# Results for fluorine-doped crystals: substitution energy and maximum gap near the Fermi level

The table lists the substitution energy and maximum gap near the Fermi level of 10 fluorine-doped crystals, calculated with PBEsol in Quantum ESPRESSO.

| crystal | crystal structure | defect | substitution energy (eV) | max. gap near the Fermi level (eV) |
|---|---|---|---|---|
| Sr2PdO3 | Immm | F-doped, cell of 30 atoms | -1.17 | 0.227 |
| TaSbO5 | Pm | F-doped, cell of 28 atoms | -0.89 | 0.994 |
| BaSrTi2O6 | R3m | F-doped, cell of 30 atoms | -0.63 | 1.960 |
| BaTiO3 | Pmm2 | F-doped, +0.8% biaxial strain in the (100) plane, cell of 40 atoms | -0.54 | 2.103 |
| AlInO3 | P6_3/mmc | F-doped, cell of 30 atoms | 0.88 | 2.022 |
| SnSiO4 | P2_1 | F-doped, cell of 24 atoms | 1.25 | 2.739 |
| ZrHfO4 | Pc | F-doped, cell of 24 atoms | 1.29 | 3.824 |
| Li3ClO | Pm-3m | F-doped, cell of 40 atoms | 1.88 | 4.481 |
| MgO | rock salt | F-doped, cell of 32 atoms | 2.75 | 4.116 |
| Al4CO4 | Cmc2_1 | F-doped, cell of 36 atoms | 2.78 | 3.428 |

On the whole, a higher substitution energy goes with a larger maximum gap near the Fermi level. Compare F-doped Al4CO4 and F-doped Li3ClO: the first has the higher substitution energy, 2.78 eV against 1.88 eV, but its maximum gap near the Fermi level is smaller, 3.428 eV against 4.481 eV. No crystal here exceeds F-doped Al4CO4 in substitution energy, and none falls below F-doped Sr2PdO3.

The defects are neutral, and their energies refer to atoms exchanged with the pure elements.